# Crystals of space group Pm: computed effective electron mass, band gap, lattice parameter a and formation energy

Listed below are the effective electron mass, band gap, lattice parameter a and formation energy of 7 crystals of space group Pm. The values were calculated with SIESTA 5.4.2 at the PBEsol+D3 level.

\begin{tabular}{lrrrr}
\hline
crystal & electron mass (mₑ) & band gap (eV) & a (Å) & formation energy (eV/atom) \\
\hline
Si4GeSnN8 & 0.470 & 2.682 & 7.79 & -0.91 \\
SnH5CI2BrN2 & 0.386 & 0.733 & 5.75 & -0.69 \\
Mg2ZnCdO4 & 0.242 & 1.433 & 5.28 & -2.02 \\
SiGe3Sn2N8 & 0.232 & 1.211 & 8.15 & -0.28 \\
Ge3Sn3N8 & 0.169 & 0.475 & 8.43 & -0.03 \\
ZnCd2Te3 & 0.072 & 0.931 & 7.74 & -0.24 \\
ZnCd4HgTe6 & 0.050 & 0.605 & 7.82 & -0.22 \\
\hline
\end{tabular}

- Among the crystals listed, Ge3Sn3N8 exhibits the largest lattice parameter a, at 8.43 Å, while Mg2ZnCdO4 exhibits the smallest, at 5.28 Å.
- A broad positive correlation between formation energy and lattice parameter a is observed, with a higher formation energy mostly going together with a larger lattice parameter a.
- One counterexample is found in SnH5CI2BrN2, whose formation energy is higher than that of Si4GeSnN8 (-0.69 eV/atom against -0.91 eV/atom) while its lattice parameter a is smaller (5.75 Å against 7.79 Å).
- The mean lattice parameter a is 8.12 Å for the 3 members that contain germanium and 6.65 Å for the remainder of the set.

The synthesisability of these crystals is not addressed by calculations of this type, and a number of them are purely hypothetical.